### Crystals of space group P2_1/m: calculated band gap and mean nearest-neighbour distance

This memo covers 8 crystals of space group P2_1/m. For each one the table gives the band gap and mean nearest-neighbour distance, calculated with r2SCAN in VASP.

```
crystal   band gap (eV)  mean nearest-neighbour distance (Å)
Si2SnN4            2.71                               1.7669
BaCSNCl            4.50                               2.0024
BaTeO3             3.10                               2.0472
Ta3NbC2            0.00                               2.1900
TaNbS5             1.17                               2.2572
TiPdSi2            0.00                               2.4265
HfTi3Si4           0.00                               2.4968
HfNbSiGe           0.00                               2.5679
```

The 3 crystals that contain niobium have a mean band gap of 0.39 eV. For the others the mean is 2.06 eV. I see a tendency for the band gap to run against the mean nearest-neighbour distance: where the mean nearest-neighbour distance is larger, the band gap is mostly smaller. I find that BaCSNCl and Si2SnN4 break the tendency. BaCSNCl has the larger mean nearest-neighbour distance (2.0024 Å to 1.7669 Å), while its band gap, 4.50 eV, is larger than that of Si2SnN4, 2.71 eV.